In this table, 17 point defects in crystals that contain yttrium appear with their distance to the site's neighbours and change in volume per atom. None of the numbers were measured. All were calculated with MACE-MPA-0 in MACE 0.3.16.

```
crystal    crystal structure                      defect  mean distance to neighbours (Å)  change in volume (%)
YMgTl                  P-62m                    16.7% Al                            3.272                -1.220
YP5                   P2_1/m  Sr-doped, cell of 36 atoms                            3.123                 1.625
LuYSe2F2                R-3m  Ca-doped, cell of 24 atoms                            2.915                 1.270
YScCo4B4              P4/mmm  Hf-doped, cell of 40 atoms                            2.787                -2.652
Y3ZnTlP4               P-43m  Mg-doped, cell of 36 atoms                            2.773                -2.503
YAgAu4                 F-43m  In-doped, cell of 24 atoms                            2.759                 1.020
Y4TaN5                    I4   O-doped, cell of 40 atoms                            2.446                -0.135
YIn3N4                 Pm-3m   O-doped, cell of 32 atoms                            2.444                 0.670
Y6AlInN8                C2/m                     6.25% C                            2.403                 2.622
YSc7N8                  R-3m                     12.5% O                            2.378                -0.616
YSc3Al2N6                 Cm                     8.33% C                            2.284                 0.910
YScN2                   C2/m                      25% Ti                            2.247                -5.268
Y3AlO6                    R3  Co-doped, cell of 40 atoms                            2.084                 1.268
La4Y2O9                 P3m1  Hf-doped, cell of 45 atoms                            2.030                 0.453
YNbO4                   C2/c                     12.5% N                            1.925                 1.645
YAlO3                   R-3c                     8.33% N                            1.922                 0.899
YTaO4                   P2/c   H-doped, cell of 24 atoms                            1.875                -1.355
```

At the top end of the change in volume per atom range stands Y6AlInN8 with 6.25% C with 2.622 %. The bottom end is YScN2 with 25% Ti with -5.268 %. As far as this table goes, change in volume per atom does not follow distance to the site's neighbours in any clear way. A close match in distance to the site's neighbours does not mean a close match in change in volume per atom. Mg-doped Y3ZnTlP4 has 2.773 Å and In-doped YAgAu4 2.759 Å, yet the change in volume per atom is -2.503 % for the one and 1.020 % for the other.